Calculated maximum atomic spin moment and defect formation energy of point defects in crystals that contain iron

The following table summarizes the maximum atomic spin moment and defect formation energy calculated for 11 point defects in crystals that contain iron, where every calculation used PBEsol in Quantum ESPRESSO.

| crystal | crystal structure | defect | max. spin moment of an atom (μB) | defect formation energy (eV) |
|---|---|---|---|---|
| FeBO3 | R-3c | Fe vacancy, cell of 39 atoms | 3.64 | 4.2 |
| TiFe2PbO6 | R3 | Fe vacancy (site 1 of 2), cell of 39 atoms | 3.37 | 2.9 |
| FeCoPd | Imm2 | Fe-on-Co antisite, cell of 27 atoms | 2.83 | 0.0 |
| FeCo2Si | Heusler | Si vacancy, cell of 31 atoms | 2.78 | 2.5 |
| AlFeCo2 | Heusler | Al vacancy, cell of 31 atoms | 2.72 | 3.6 |
| Fe4SbAs | P4mm | Fe vacancy (next to 4 As, 4 Fe and 1 Sb), cell of 23 atoms | 2.44 | −0.2 |
| AlFe3H | Pm-3m | Al-on-Fe antisite, cell of 40 atoms | 1.83 | 0.3 |
| YScFe4 | F-43m | Fe vacancy, cell of 23 atoms | 1.77 | 2.5 |
| CaFe2AsP | I4mm | P vacancy, cell of 24 atoms | 1.66 | 4.6 |
| FeN | I-4m2 | H interstitial, +2.4% biaxial strain in the (001) plane, cell of 33 atoms | 1.63 | 0.4 |
| VAlFeCo | F-43m | Co vacancy, cell of 31 atoms | 0.58 | 1.1 |

In this set of crystals, knowing the maximum atomic spin moment gives little indication of the defect formation energy. With maximum atomic spin moments of 2.83 μB and 2.78 μB, the Fe-on-Co antisite in FeCoPd and the Si vacancy in FeCo2Si are nearly alike in this respect, whereas their defect formation energies, 0.0 eV and 2.5 eV, are clearly not. The defects considered here are neutral, with energies given for atoms exchanged with the pure elements.